Below are 11 point defects in crystals that contain cadmium with their change in volume per atom and distance to the site's neighbours, all calculated with PBE using Quantum ESPRESSO.

```
crystal     crystal structure                                                               defect  change in volume (%)  mean distance to neighbours (Å)
ZnCd5Se5S                  Cm                                                               20% Au                -2.137                            2.596
CdSiN2                    R3m                                           Ag-doped, cell of 28 atoms                -1.290                            2.236
CaCdO2                 P4/mmm  Al-doped, +3.6% biaxial strain in the (001) plane, cell of 32 atoms                -1.130                            2.048
Cd2HgSeS2                P3m1                                           Al-doped, cell of 24 atoms                -0.729                            2.336
ZnCdTe2                 P-4m2                                           Ga-doped, cell of 32 atoms                 0.077                            2.803
ZnCdTeSe                 P3m1                                           Bi-doped, cell of 36 atoms                 0.198                            2.734
ZnCdO2                   P3m1                                           Fe-doped, cell of 36 atoms                 0.337                            1.952
Cd5HgSe4S2               P3m1                                                                5% In                 0.848                            2.638
Cd4Se3S                 P-43m                                           Cl-doped, cell of 32 atoms                 2.177                            2.878
Mg4CdS5                   R3m                                                              6.67% I                 4.758                            2.990
CdS                  wurtzite                                                               25% Br                 9.642                            2.954
```

The largest change in volume per atom belongs to CdS with 25% Br, at 9.642 %, and the smallest change in volume per atom to ZnCd5Se5S with 20% Au, at -2.137 %. Crystals with a larger change in volume per atom mostly have a larger distance to the site's neighbours. The tendency does not hold for Fe-doped ZnCdO2 against ZnCd5Se5S with 20% Au. With a change in volume per atom of 0.337 % against -2.137 %, Fe-doped ZnCdO2 still has a distance to the site's neighbours of 1.952 Å, which is smaller than the 2.596 Å of ZnCd5Se5S with 20% Au.